Screening crystals that contain vanadium by formation energy, Fermi velocity and mean nearest-neighbour distance

This screening covered 8 crystals that contain vanadium. Their formation energy, Fermi velocity and mean nearest-neighbour distance were computed with revTPSS in VASP and are collected in the table.

```json
[
  {"crystal": "NbVN2", "structure": "P4/mmm", "formation energy (eV/atom)": -0.9259, "mean Fermi velocity (×10⁵ m/s)": 4.523, "mean nearest-neighbour distance (Å)": 2.153},
  {"crystal": "TaVC", "structure": "P3m1", "formation energy (eV/atom)": -0.5775, "mean Fermi velocity (×10⁵ m/s)": 2.703, "mean nearest-neighbour distance (Å)": 2.087},
  {"crystal": "VMoN2", "structure": "P-3m1", "formation energy (eV/atom)": -0.8028, "mean Fermi velocity (×10⁵ m/s)": 4.901, "mean nearest-neighbour distance (Å)": 2.096},
  {"crystal": "VRu", "structure": "CsCl type", "formation energy (eV/atom)": -0.2355, "mean Fermi velocity (×10⁵ m/s)": 3.090, "mean nearest-neighbour distance (Å)": 2.580},
  {"crystal": "TiVCN", "structure": "R3m", "formation energy (eV/atom)": -1.1378, "mean Fermi velocity (×10⁵ m/s)": 4.351, "mean nearest-neighbour distance (Å)": 2.083},
  {"crystal": "VGe2Sb", "structure": "R3m", "formation energy (eV/atom)": 0.1362, "mean Fermi velocity (×10⁵ m/s)": 2.555, "mean nearest-neighbour distance (Å)": 2.575},
  {"crystal": "HfVSiC", "structure": "R3m", "formation energy (eV/atom)": -0.5947, "mean Fermi velocity (×10⁵ m/s)": 3.287, "mean nearest-neighbour distance (Å)": 2.237},
  {"crystal": "VWC2", "structure": "Pmm2", "formation energy (eV/atom)": -0.2117, "mean Fermi velocity (×10⁵ m/s)": 3.070, "mean nearest-neighbour distance (Å)": 2.143}
]
```

At the two ends of the Fermi velocity range stand VMoN2, at the top with 4.901 ×10⁵ m/s, and VGe2Sb, at the bottom with 2.555 ×10⁵ m/s. Crystals with a higher Fermi velocity tend to have a lower formation energy, though not without exceptions. Compare VMoN2 and TiVCN. The Fermi velocity of VMoN2 (4.901 ×10⁵ m/s) is higher than that of TiVCN (4.351 ×10⁵ m/s), but the formation energy of VMoN2 (-0.8028 eV/atom) is higher than that of TiVCN (-1.1378 eV/atom). Among the crystals that contain nitrogen, 3 in number, the mean Fermi velocity is 4.592 ×10⁵ m/s, against 2.941 ×10⁵ m/s among the others.